Below you'll find 9 crystals that contain cadmium with their band gaps. These are calculated values. The method was r2SCAN, run in Quantum ESPRESSO. I took structures that had already been relaxed with PBE+D3(BJ). The mean atomic mass is simply taken from the composition.

| crystal | structure | mean atomic mass (u) | band gap (eV) |
|---|---|---|---|
| CdS | zinc blende | 72 | 1.406 |
| CdS | WC type | 72 | 0.000 |
| CdS | wurtzite | 72 | 1.488 |
| CdS | rock salt | 72 | 0.591 |
| CdCl2 | CdI2 type | 61 | 3.949 |
| CdCl2 | P-4m2 | 61 | 3.329 |
| CdCl2 | R-3m | 61 | 3.876 |
| CdCl2 | fluorite | 61 | 1.971 |
| CaMgCd2Cl8 | P2/m | 48 | 4.333 |

For band gap, CaMgCd2Cl8 is at the top with 4.333 eV. CdS (WC type) is at the bottom with 0.000 eV. Band gap and mean atomic mass mostly move in opposite directions. Where the band gap is larger, the mean atomic mass is usually lower. The 4 crystals that contain sulfur have a mean band gap of 0.871 eV. The others average 3.492 eV.